Mean nearest-neighbour distance and maximum zone-centre phonon frequency without LO shift for a set of crystals that contain lutetium

Using PBE in the unnamed code, I worked out the mean nearest-neighbour distance and maximum zone-centre phonon frequency without LO shift for 13 crystals that contain lutetium, and these calculated values make up the table below.

```
crystal	structure	mean nearest-neighbour distance (Å)	max. phonon at Γ, no LO shift (cm⁻¹)
Lu2ScAlO6	P-6m2	2.0169	785.2
Lu2YN3	Immm	2.3865	497.9
LuZrAu4	C2/m	2.9363	176.0
CsLuTi2O6	Amm2	1.9892	699.4
NaLuSe2	R-3m	2.8822	181.2
LuScO3	R-3c	2.0211	593.2
LuYO3	R-3c	2.1729	626.2
LuSc3Al2Ga2O12	R3	1.9598	681.8
LaLuO3	R-3c	2.2384	627.2
LuNi2Ge2	I4/mmm	2.4987	260.2
LaLuO3	I4/mcm	2.2375	740.9
LuScPt2Bi2	R3m	2.8329	207.0
Lu3ScS4	Pm-3m	2.6752	297.2
```

Of the crystals in the table, LuZrAu4 has the largest mean nearest-neighbour distance (2.9363 Å) and LuSc3Al2Ga2O12 has the smallest mean nearest-neighbour distance (1.9598 Å). There is a general tendency for the maximum zone-centre phonon frequency without LO shift to be lower where the mean nearest-neighbour distance is larger.

Lu2ScAlO6 and LuSc3Al2Ga2O12 are a case where the tendency fails, since Lu2ScAlO6 has the larger mean nearest-neighbour distance (2.0169 Å compared with 1.9598 Å) but a maximum zone-centre phonon frequency without LO shift that is higher (785.2 cm⁻¹ compared with 681.8 cm⁻¹). A further exception is found with LaLuO3 (R-3c) and LuScO3. Here LaLuO3 (R-3c) has the larger mean nearest-neighbour distance (2.2384 Å against 2.0211 Å), yet its maximum zone-centre phonon frequency without LO shift is higher than that of LuScO3 (627.2 cm⁻¹ against 593.2 cm⁻¹).